**Minimum direct gaps computed for a set of crystals that contain nitrogen**

The values of minimum direct gaps shown here for 14 crystals that contain nitrogen were obtained from calculations with PW91, run in Quantum ESPRESSO. Structural relaxation was carried out in advance with PBEsol, and the values were calculated for those structures. The mean atomic mass is not a result of the calculations, but follows directly from the chemical formula.

| crystal | structure | minimum direct gap (eV) | mean atomic mass (u) |
|---|---|---|---|
| Sn3N4 | P6_3/m | 0.17 | 59 |
| AlGa2N3 | P3m1 | 2.41 | 35 |
| ScGaN2 | P3m1 | 2.34 | 36 |
| Y2Sc2InN5 | I4mm | 0.32 | 45 |
| AlGaIn2N4 | I-4 | 0.97 | 48 |
| YScAlN3 | P3m1 | 1.50 | 34 |
| ScBN2 | P3m1 | 2.01 | 21 |
| YGaIn2N4 | I-4 | 1.29 | 56 |
| ScAlN2 | P3m1 | 3.29 | 25 |
| YSc3Ga3In2N9 | P31m | 2.06 | 44 |
| AlN | wurtzite | 4.19 | 20 |
| ScInN2 | P3m1 | 1.47 | 47 |
| HfSi5N8 | I-4 | 3.52 | 31 |
| RbC2N3 | Pbcm | 4.72 | 25 |

The largest minimum direct gap in the table belongs to RbC2N3 (4.72 eV), the smallest to Sn3N4 (0.17 eV). There is a general tendency for a higher mean atomic mass to go with a smaller minimum direct gap. A departure from this pattern is seen for AlGa2N3 and ScBN2. Their mean atomic masses are 35 u and 21 u, so AlGa2N3 has the higher mean atomic mass, but the minimum direct gaps are 2.41 eV and 2.01 eV, so the minimum direct gap of AlGa2N3 is larger.